For 10 films that contain sulfur we calculated the band gap, electron affinity and surface energy with PBEsol in GPAW, and the results are in the table below.

```
crystal          crystal structure    film  band gap (eV)  electron affinity (eV)  surface energy (J/m²)
YNbSN2(11-20)                P-6m2   7.3 Å          0.687                    4.82                    0.9
Pb5SeS4(010)                  Immm  11.9 Å          0.996                    3.43                    0.2
BiSI(010)                     Pnma   8.3 Å          1.911                    4.12                    0.3
ZnSiS3(010)                     Cc   5.6 Å          1.669                    4.69                    0.5
Na2Zn2S3(010)               P2_1/c   7.1 Å          2.398                    2.44                    0.4
Cs2HfS3(010)                P2_1/m   5.8 Å          1.760                    2.46                    0.3
Zn4SeS3(11-20)                P3m1   3.8 Å          2.920                    3.20                    0.4
Zn3TeSeS(11-20)               P3m1   6.0 Å          1.836                    3.75                    0.4
ZrS2(001)                   P2_1/c   9.3 Å          1.018                    4.35                    0.9
Sb2AsS2(110)                  C2/m  11.0 Å          0.280                    4.80                    0.6
```

On the whole, the electron affinity and the band gap move in opposite directions: a larger electron affinity tends to come with a smaller band gap. The trend breaks for BiSI(010) and Pb5SeS4(010). BiSI(010) has an electron affinity of 4.12 eV and Pb5SeS4(010) one of 3.43 eV, yet the band gap is 1.911 eV for BiSI(010) and 0.996 eV for Pb5SeS4(010), so larger for BiSI(010). Averaged over the 4 crystals that contain zinc, the band gap is 2.206 eV. For the rest it is 1.109 eV.